Using UPET with PET-OMat-S, the elastic constant C33, Young's modulus, mean nearest-neighbour distance and formation energy were calculated for 17 crystals of space group P3m1 that contain carbon, and the table below gives the values.

| crystal | C33 (GPa) | Young's modulus (GPa) | mean nearest-neighbour distance (Å) | formation energy (eV/atom) |
|---|---|---|---|---|
| VW2CN2 | 740.99 | 504.5 | 2.15 | −0.50 |
| TiVCN | 737.11 | 412.2 | 2.11 | −0.78 |
| TaW2CN2 | 697.92 | 490.0 | 2.19 | −0.48 |
| CrMoCN | 697.83 | 482.9 | 2.09 | −0.24 |
| NbMoCN | 622.67 | 425.5 | 2.21 | −0.40 |
| TaRuCN | 521.61 | 135.1 | 2.12 | −0.09 |
| TaWC | 460.86 | 327.9 | 2.15 | −0.36 |
| TiSi4C5 | 451.07 | 272.1 | 1.91 | −0.18 |
| NbWMo2Si2C2 | 436.36 | 297.7 | 2.30 | −0.15 |
| Hf3W3CN5 | 430.81 | 313.9 | 2.19 | −0.80 |
| TaNb3Mo2C3 | 404.19 | 269.4 | 2.17 | −0.41 |
| TaVC | 396.97 | 245.5 | 2.11 | −0.52 |
| Si4GeSnC4 | 315.15 | 209.9 | 1.97 | 0.28 |
| HfTa3Al2C2 | 298.72 | 270.6 | 2.36 | −0.60 |
| TaSi2Ge2C | 227.75 | 66.3 | 2.19 | 0.30 |
| VGaC2 | 222.40 | 139.8 | 1.92 | 0.40 |
| Si14GeC | 210.85 | 140.8 | 2.28 | 0.14 |

A tendency can be seen for the Young's modulus to be higher in crystals whose elastic constant C33 is higher. TaRuCN and HfTa3Al2C2 run against this tendency: the elastic constant C33 of TaRuCN is higher (521.61 GPa against 298.72 GPa), yet its Young's modulus is lower (135.1 GPa against 270.6 GPa). At one end of the range lies VW2CN2, with an elastic constant C33 of 740.99 GPa. At the other lies Si14GeC, with 210.85 GPa. Taken on their own, the 7 crystals that contain nitrogen give a mean elastic constant C33 of 635.56 GPa, against 342.43 GPa for the rest.